Band gap, effective electron mass and effective hole mass of crystals of three elements

The table lists the band gap, effective electron mass and effective hole mass of 13 crystals of three elements, as calculated with vdW-DF-cx in SIESTA. The calculations were based on structures previously relaxed with PBE+D3(BJ). The mean atomic mass column follows directly from the formula, not from the calculations.

| crystal | structure | band gap (eV) | electron mass (mₑ) | hole mass (mₑ) | mean atomic mass (u) |
|---|---|---|---|---|---|
| ScSbI6 | R3 | 2.084 | 2.219 | 0.95 | 116.01 |
| YSbI6 | R3 | 2.494 | 2.077 | 1.27 | 121.51 |
| InSbI6 | R3 | 1.338 | 0.878 | 1.05 | 124.75 |
| Ti2Sn3S10 | C2/m | 0.433 | 0.866 | 0.57 | 51.50 |
| SbAsI6 | R3 | 1.851 | 0.562 | 0.86 | 119.76 |
| WTeSe | P-6m2 | 0.639 | 0.483 | 0.61 | 130.14 |
| AlInS3 | Cm | 0.993 | 0.396 | 0.74 | 47.60 |
| AlInSe3 | Cm | 0.483 | 0.358 | 0.57 | 75.74 |
| Sn5Se3S7 | Cm | 0.697 | 0.316 | 0.54 | 70.33 |
| Ga3Se3N | P-62m | 1.270 | 0.261 | 1.64 | 65.73 |
| GaInS2 | P-6m2 | 1.018 | 0.159 | 0.35 | 62.17 |
| Ga3SeS2 | C2/m | 1.260 | 0.158 | 0.32 | 58.71 |
| In2SeS | Cm | 0.513 | 0.098 | 0.18 | 85.17 |

Among the crystals listed, the effective electron mass is largest for ScSbI6 at 2.219 mₑ and smallest for In2SeS at 0.098 mₑ. The effective electron mass mostly increases along with the effective hole mass. This does not hold for Ga3Se3N and Ti2Sn3S10. The effective hole mass of Ga3Se3N is larger, 1.64 mₑ against 0.57 mₑ, while its effective electron mass is smaller, 0.261 mₑ against 0.866 mₑ. For the 4 crystals that contain antimony, the effective electron mass averages 1.434 mₑ. The remaining crystals average 0.344 mₑ.